Electron affinity, surface energy, minimum direct gap and mean nearest-neighbour distance of films with (010) faces

Calculated values of electron affinity, surface energy, minimum direct gap and mean nearest-neighbour distance are given below for 8 films with (010) faces. All were obtained with PBE using SIESTA 5.4.2.

| crystal | crystal structure | film | electron affinity (eV) | surface energy (J/m²) | minimum direct gap (eV) | mean nearest-neighbour distance (Å) |
|---|---|---|---|---|---|---|
| Al2B2PN3(010) | Cm | 6.7 Å | 3.2 | 1.013 | 1.6 | 1.617 |
| Ta2O5(010) | Pmmn | 6.5 Å | 3.5 | 0.710 | 2.8 | 1.938 |
| Li2PdO2(010) | Immm | 7.6 Å | 3.3 | 0.742 | 1.1 | 1.958 |
| HfSn3O8(010) | Cmmm | 6.9 Å | 6.1 | 0.902 | 1.4 | 2.037 |
| Na2PtO2(010) | Immm | 9.3 Å | 2.3 | 0.792 | 0.2 | 2.151 |
| Ba2LaTaO6(010) | C2/m | 9.1 Å | 2.4 | 1.200 | 2.3 | 2.171 |
| Sr2HfO4(010) | Pbam | 10.3 Å | 0.9 | 1.198 | 3.2 | 2.191 |
| BaSnO2(010) | P2_1/c | 16.4 Å | 1.1 | 0.278 | 2.0 | 2.272 |

Where the mean nearest-neighbour distance is larger, the electron affinity is, as a rule, smaller. An exception is formed by HfSn3O8(010) and Al2B2PN3(010): the mean nearest-neighbour distance of HfSn3O8(010) (2.037 Å) is larger than that of Al2B2PN3(010) (1.617 Å), yet its electron affinity (6.1 eV) is larger than that of Al2B2PN3(010) (3.2 eV). Among the crystals listed, BaSnO2(010) has the largest mean nearest-neighbour distance, at 2.272 Å, and Al2B2PN3(010) the smallest, at 1.617 Å.